Calculated net spin moments per atom of crystals that contain cobalt

For 7 crystals that contain cobalt, the net spin moments per atom were obtained from PBE calculations in FLEUR MaX-R8.1 and are collected in the following table. All calculations were performed on geometries previously relaxed with PBEsol. The mean atomic mass was obtained from the formula and not from the calculations.

```
crystal,mean atomic mass (u),net moment per atom (μB)
AlFeCoNi (I4/mmm),50.1,1.0
CoPd (P-3m1),82.7,1.0
CoRu2Sn (P4_2/mmc),94.9,0.6
Li4NbCo3O8 (R-3m),26.6,0.6
Co3NiB2 (Fmm2),42.9,0.4
Tl3Co (P4_2/mnm),168.0,0.2
CoCu4 (I4/m),62.6,0.0
```

The net spin moment per atom does not vary in any systematic way with the mean atomic mass for these crystals.